# The minimum optical phonon frequency, Poisson's ratio and entropy at 298 K of crystals of two elements

The table below lists the minimum optical phonon frequency, Poisson's ratio and entropy at 298 K of 13 crystals of two elements, which I calculated with PBEsol in VASP 6.6.1. The mean atomic mass is taken from the formula, so it is not a calculated result like the rest of the table.

```json
[
  {"crystal": "SiO2", "structure": "P4_32_12", "min. optical phonon at Γ (cm⁻¹)": 45.2, "Poisson's ratio": -0.23, "mean atomic mass (u)": 20.03, "entropy at 298 K (J/(K·mol of atoms))": 15.75},
  {"crystal": "TiSi2", "structure": "Fddd", "min. optical phonon at Γ (cm⁻¹)": 189.0, "Poisson's ratio": 0.19, "mean atomic mass (u)": 34.68, "entropy at 298 K (J/(K·mol of atoms))": 20.48},
  {"crystal": "FeTe2", "structure": "Pa-3", "min. optical phonon at Γ (cm⁻¹)": 101.6, "Poisson's ratio": 0.19, "mean atomic mass (u)": 103.68, "entropy at 298 K (J/(K·mol of atoms))": 31.40},
  {"crystal": "TaSi2", "structure": "P6_222", "min. optical phonon at Γ (cm⁻¹)": 108.7, "Poisson's ratio": 0.19, "mean atomic mass (u)": 79.04, "entropy at 298 K (J/(K·mol of atoms))": 23.38},
  {"crystal": "TiAl3", "structure": "Cmmm", "min. optical phonon at Γ (cm⁻¹)": 103.0, "Poisson's ratio": 0.26, "mean atomic mass (u)": 32.20, "entropy at 298 K (J/(K·mol of atoms))": 24.68},
  {"crystal": "NiRu", "structure": "R-3m", "min. optical phonon at Γ (cm⁻¹)": 140.9, "Poisson's ratio": 0.28, "mean atomic mass (u)": 79.88, "entropy at 298 K (J/(K·mol of atoms))": 30.72},
  {"crystal": "CoTe2", "structure": "Pnnm", "min. optical phonon at Γ (cm⁻¹)": 93.2, "Poisson's ratio": 0.29, "mean atomic mass (u)": 104.71, "entropy at 298 K (J/(K·mol of atoms))": 36.01},
  {"crystal": "CdAs2", "structure": "I4_122", "min. optical phonon at Γ (cm⁻¹)": 49.8, "Poisson's ratio": 0.31, "mean atomic mass (u)": 87.42, "entropy at 298 K (J/(K·mol of atoms))": 40.10},
  {"crystal": "CuS2", "structure": "Pa-3", "min. optical phonon at Γ (cm⁻¹)": 101.4, "Poisson's ratio": 0.31, "mean atomic mass (u)": 42.56, "entropy at 298 K (J/(K·mol of atoms))": 29.52},
  {"crystal": "AlNi", "structure": "Pmmn", "min. optical phonon at Γ (cm⁻¹)": 69.5, "Poisson's ratio": 0.32, "mean atomic mass (u)": 42.84, "entropy at 298 K (J/(K·mol of atoms))": 25.61},
  {"crystal": "SrCl2", "structure": "fluorite", "min. optical phonon at Γ (cm⁻¹)": 141.2, "Poisson's ratio": 0.33, "mean atomic mass (u)": 52.84, "entropy at 298 K (J/(K·mol of atoms))": 37.91},
  {"crystal": "CuW", "structure": "P4/nmm", "min. optical phonon at Γ (cm⁻¹)": 83.1, "Poisson's ratio": 0.36, "mean atomic mass (u)": 123.69, "entropy at 298 K (J/(K·mol of atoms))": 35.33},
  {"crystal": "AuPd3", "structure": "Cu3Au type", "min. optical phonon at Γ (cm⁻¹)": 129.1, "Poisson's ratio": 0.38, "mean atomic mass (u)": 129.06, "entropy at 298 K (J/(K·mol of atoms))": 37.77}
]
```

The entropy at 298 K ranges from 15.75 J/(K·mol of atoms) for SiO2 up to 40.10 J/(K·mol of atoms) for CdAs2. If I compare two crystals from the table, the one with the higher mean atomic mass more often than not has the higher entropy at 298 K. I would point to FeTe2 and SrCl2 as a case that goes against this. Although FeTe2 has the higher mean atomic mass (103.68 u, compared with 52.84 u), its entropy at 298 K (31.40 J/(K·mol of atoms)) is lower than that of SrCl2 (37.91 J/(K·mol of atoms)). If I average the entropy at 298 K over the 3 crystals that contain silicon, I get 19.87 J/(K·mol of atoms). For the rest the mean is 32.91 J/(K·mol of atoms).